What follows is a table of maximum zone-centre phonon frequency without LO shift, mean nearest-neighbour distance, minimum optical phonon frequency and density for 9 crystals of three elements, computed with PBEsol in VASP.

| crystal | max. phonon at Γ, no LO shift (cm⁻¹) | mean nearest-neighbour distance (Å) | min. optical phonon at Γ (cm⁻¹) | density (g/cm³) |
|---|---|---|---|---|
| YBO3 (cubic perovskite) | 607 | 1.86 | −624.28 | 6.0 |
| NaSe3N (R-3c) | 690 | 2.07 | −76.82 | 3.5 |
| GaIn2Bi3 (I-4m2) | 174 | 2.83 | 19.46 | 7.2 |
| MnCdTe2 (R3m) | 187 | 2.72 | 30.90 | 5.4 |
| Cd2HgS3 (Imm2) | 291 | 2.53 | 32.33 | 5.8 |
| Cd6TeS5 (P31m) | 291 | 2.55 | 37.75 | 5.1 |
| ZrTa2C3 (Immm) | 642 | 2.23 | 128.25 | 11.8 |
| ScRh3C (Pm-3m) | 450 | 2.19 | 131.12 | 9.2 |
| Al2CO (P-6m2) | 754 | 1.99 | 300.14 | 3.2 |

Crystals with a higher maximum zone-centre phonon frequency without LO shift mostly have a smaller mean nearest-neighbour distance, though not in every case. Compare NaSe3N with YBO3: NaSe3N has the higher maximum zone-centre phonon frequency without LO shift, 690 cm⁻¹ against 607 cm⁻¹, while its mean nearest-neighbour distance of 2.07 Å is larger than the 1.86 Å of YBO3. In the table above, any negative phonon frequency should be read as an imaginary one. That tells you the structure is not stable as it stands.